The band gap, effective hole mass and effective electron mass in this table come from rev-vdW-DF2 calculations in Quantum ESPRESSO 7.5 and cover 15 crystals that contain lead. I took the mean atomic mass straight from the formula, not from the calculations.

```
crystal,structure,band gap (eV),hole mass (mₑ),mean atomic mass (u),electron mass (mₑ)
Pb4TeSe2S,Cm,0.6,0.20,143.3,0.157
SiPbS2F2,Pmn2_1,1.6,1.39,56.2,1.791
Sn5PbO6,P4mm,0.3,1.82,74.7,0.280
MgPbS2,P3m1,1.1,0.66,73.9,0.492
SnPb3I8,P3m1,1.9,1.26,146.3,0.348
PbSnS2,R3m,0.7,0.36,97.5,0.389
CaPbF4,P4/nmm,4.2,2.80,53.9,0.661
SnPbCl2O2,Pc,2.3,1.96,71.5,0.864
MgPbI4,R-3m,1.5,0.99,123.2,0.682
HgPbS2,P3m1,0.6,0.68,118.0,0.181
PbSeO3,P2_1/m,2.8,2.01,66.8,0.497
CdPbSeS,R3m,0.7,0.49,107.7,0.212
SrPbAsI,R3m,1.4,0.64,124.2,0.368
TaPb2SbO6,Pmm2,0.6,1.25,81.3,0.497
GePbO2,Pc,1.6,1.55,78.0,0.567
```

As a rule, the larger the effective electron mass, the larger the band gap, although the trend is not strict. One exception is TaPb2SbO6: its effective electron mass is larger than that of SnPb3I8 (0.497 mₑ against 0.348 mₑ), yet its band gap is smaller (0.6 eV against 1.9 eV).